## Mean nearest-neighbour distance and bulk modulus for a set of crystals that contain potassium

This table covers 10 crystals that contain potassium. The columns give mean nearest-neighbour distance and bulk modulus, calculated with PBEsol using VASP 6.6.1.

| crystal | structure | mean nearest-neighbour distance (Å) | bulk modulus (GPa) |
|---|---|---|---|
| KC | Immm | 2.1195 | 20.7 |
| KAgO2 | P2_1/c | 2.1509 | 62.5 |
| KNa3H4 | Pm-3m | 2.5282 | 20.9 |
| KNa2AuO | P4/mmm | 2.5467 | 28.6 |
| K2PtIBr3 | Amm2 | 2.7224 | 11.6 |
| KMg4As2P | P4/mmm | 2.7553 | 29.1 |
| K4Mg4SbAs3 | I4mm | 2.9792 | 27.1 |
| K2Ag2TeSe | P4mm | 3.0016 | 28.1 |
| KNa3Mg4Sb4 | I4mm | 3.0241 | 27.6 |
| KNaBr2 | P4/mmm | 3.1439 | 17.9 |

- In these data, the bulk modulus does not follow the mean nearest-neighbour distance in any clear way.
- The highest bulk modulus belongs to KAgO2. The lowest belongs to K2PtIBr3.
- With a mean nearest-neighbour distance of 2.1195 Å, KC nearly matches KAgO2 at 2.1509 Å. The bulk modulus is 20.7 GPa for KC but 62.5 GPa for KAgO2.